### Table of formation energy, maximum zone-centre phonon frequency without LO shift and mean nearest-neighbour distance for crystals of three elements

The formation energy, maximum zone-centre phonon frequency without LO shift and mean nearest-neighbour distance of 15 crystals of three elements are tabulated below. I obtained them from calculations with SevenNet-0, carried out in SevenNet 0.13.0.

| crystal | formation energy (eV/atom) | max. phonon at Γ, no LO shift (cm⁻¹) | mean nearest-neighbour distance (Å) |
|---|---|---|---|
| LuTaO4 (Pc) | −3.305 | 785 | 1.9688 |
| CuBiO3 (R-3c) | −0.814 | 452 | 1.9534 |
| NiRuGe2 (P2_1) | −0.327 | 257 | 2.4080 |
| YSc7N8 (Cmmm) | −1.912 | 675 | 2.2464 |
| AlGaO3 (R-3) | −2.447 | 678 | 1.8992 |
| BaLiH3 (cubic perovskite) | −0.561 | 1057 | 2.1703 |
| Ru2SiGe (Heusler) | −0.394 | 170 | 2.5956 |
| CsMo2Se6 (Fd-3m) | −0.399 | 201 | 2.6861 |
| Ta3Nb2C5 (C2/m) | −0.602 | 539 | 2.2325 |
| Zr2Pb3Se7 (I4/mmm) | −0.769 | 235 | 2.7635 |
| Zn2SeS (P3m1) | −0.752 | 261 | 2.3946 |
| Zr3Hf2O10 (C2/m) | −3.390 | 627 | 2.2048 |
| YHF2 (P4/mmm) | −2.791 | 1830 | 2.1803 |
| TiSnS4 (Imma) | −0.845 | 299 | 2.4731 |
| GdGaO3 (R-3c) | −2.662 | 660 | 2.0500 |

Sorting the table by maximum zone-centre phonon frequency without LO shift puts most crystals in roughly the reverse order by mean nearest-neighbour distance, so a higher maximum zone-centre phonon frequency without LO shift usually means a smaller mean nearest-neighbour distance. Not every crystal fits. Compared with CuBiO3, YSc7N8 has a higher maximum zone-centre phonon frequency without LO shift (675 cm⁻¹ versus 452 cm⁻¹) but a larger mean nearest-neighbour distance (2.2464 Å versus 1.9534 Å). YHF2 has the highest maximum zone-centre phonon frequency without LO shift in the table, at 1830 cm⁻¹, and Ru2SiGe the lowest maximum zone-centre phonon frequency without LO shift, at 170 cm⁻¹. The 3 crystals that contain selenium have a mean maximum zone-centre phonon frequency without LO shift of 232 cm⁻¹. For the others the mean is 669 cm⁻¹.